The table lists the lattice parameter c and longitudinal speed of sound of 7 crystals of space group I4/mcm, calculated with r2SCAN in VASP 6.6.1.

| crystal | c (Å) | longitudinal speed of sound (km/s) |
|---|---|---|
| InTlTe2 | 7.2806 | 2.404 |
| Al2Cu | 4.8130 | 6.178 |
| InTlSe2 | 6.9040 | 2.611 |
| InTlS2 | 6.6986 | 2.882 |
| RuGe2 | 5.5416 | 5.588 |
| Ta2Co | 4.9676 | 4.756 |
| RuSn2 | 5.7711 | 4.852 |

The longitudinal speed of sound ranges from 2.404 km/s for InTlTe2 to 6.178 km/s for Al2Cu. Where the lattice parameter c is larger, the longitudinal speed of sound is mostly lower. An exception is RuGe2. With a larger lattice parameter c than Ta2Co (5.5416 Å and 4.9676 Å), it has the higher longitudinal speed of sound (5.588 km/s and 4.756 km/s). The 3 crystals that contain indium have a mean longitudinal speed of sound of 2.632 km/s, against 5.344 km/s for the others. The series InTlS2 2.882 km/s, InTlSe2 2.611 km/s, InTlTe2 2.404 km/s shows a steady decline in longitudinal speed of sound down the group.